**Crystals of space group Pmmm: Fermi velocity, density of states near the Fermi level and formation energy**

Using VASP with PBE, the Fermi velocity, density of states near the Fermi level and formation energy were calculated for 13 crystals of space group Pmmm. The table shows the results.

\begin{tabular}{lrrr}
\hline
crystal & mean Fermi velocity (×10⁵ m/s) & DOS within 0.2 eV of the Fermi level (states/eV per atom) & formation energy (eV/atom) \\
\hline
FeNiPt2 & 3.0 & 1.06 & -0.19 \\
MgTa2Au & 3.3 & 0.93 & 0.14 \\
AgIrRu2 & 3.3 & 1.18 & 0.36 \\
ZrTiSi2 & 4.3 & 0.53 & -0.51 \\
CoNiRu2 & 3.4 & 1.29 & 0.16 \\
CaPdSO & 2.9 & 0.64 & -1.15 \\
Ta2AlCu & 3.9 & 0.52 & -0.07 \\
CoAgPdPt & 2.8 & 1.21 & 0.13 \\
Ti2CdPb & 3.0 & 0.87 & 0.06 \\
CaNiSO & 3.5 & 0.56 & -1.21 \\
AlCoNiPt & 2.2 & 1.03 & -0.47 \\
Co2NiPt & 2.8 & 1.14 & -0.04 \\
TiVSi2 & 3.6 & 0.71 & -0.41 \\
\hline
\end{tabular}

A higher density of states near the Fermi level mostly goes with a higher formation energy in this table. The tendency does not hold for FeNiPt2 and Ti2CdPb: FeNiPt2 has the higher density of states near the Fermi level, 1.06 states/eV per atom against 0.87 states/eV per atom, but a lower formation energy, −0.19 eV/atom against 0.06 eV/atom. AgIrRu2 has the highest formation energy in the table, 0.36 eV/atom, and CaNiSO the lowest, −1.21 eV/atom.